The table lists distance to the site's neighbours and change in volume per atom for 19 point defects in crystals that contain chlorine, calculated with PET-MAD-S 1.6 in UPET.

| crystal | crystal structure | defect | mean distance to neighbours (Å) | change in volume (%) |
|---|---|---|---|---|
| CuCl | zinc blende | Br-doped, cell of 32 atoms | 2.45 | 1.064 |
| Cs2WCl6 | Fm-3m | S-doped, cell of 36 atoms | 2.14 | 0.387 |
| Mg2MoN2Cl | P-6m2 | W-doped, cell of 24 atoms | 2.20 | 0.422 |
| Mg2AsCl | P3m1 | Si-doped, −1.2% biaxial strain in the (0001) plane, cell of 36 atoms | 2.57 | 0.624 |
| K3BaSe2Cl | P4/mmm | S-doped, cell of 28 atoms | 3.11 | −0.127 |
| Cu4BrCl3 | P3m1 | Se-doped, cell of 32 atoms | 2.29 | 1.086 |
| AgCl | R-3m | 12.5% S, −3% biaxial strain in the (111) plane | 2.58 | −1.065 |
| BaHfCCl | R3m | 25% Sr | 2.81 | −1.051 |
| Sr2NCl | R-3m | 25% O | 2.64 | −1.641 |
| Cs2SnCl6 | Fm-3m | 12.5% Ba | 3.50 | −2.797 |
| Cs3Sb2Cl9 | P321 | Te-doped, cell of 28 atoms | 2.87 | 1.985 |
| Cd2AsCl | R3m | 25% S, +2.4% biaxial strain in the (0001) plane | 2.64 | −1.347 |
| Cu4ICl3 | R3m | Te-doped, −1% biaxial strain in the (111) plane, cell of 32 atoms | 2.50 | −0.816 |
| Y2PCl3 | P4/mmm | S-doped, cell of 24 atoms | 2.83 | −0.541 |
| In2Pd3PCl | R3m | N-doped, cell of 28 atoms | 2.01 | −1.385 |
| NaLiAg2Cl4 | Pmm2 | Pb-doped, cell of 32 atoms | 2.90 | 3.922 |
| RbK2Cl3 | Immm | 10% Ba | 3.09 | 0.898 |
| Li3Ag3BrCl5 | P3m1 | Mg-doped, cell of 36 atoms | 2.61 | −0.077 |
| Mg2SnPCl3 | P4/mmm | Al-doped, cell of 28 atoms | 2.50 | −3.273 |

The largest change in volume per atom in the table belongs to Pb-doped NaLiAg2Cl4, at 3.922 %. At the other end is Al-doped Mg2SnPCl3, with −3.273 %. The distances to the site's neighbours do not follow the changes in volume per atom in any recognisable pattern. For the 3 crystals that contain phosphorus, the mean change in volume per atom is −1.733 %. For all other crystals it is 0.092 %.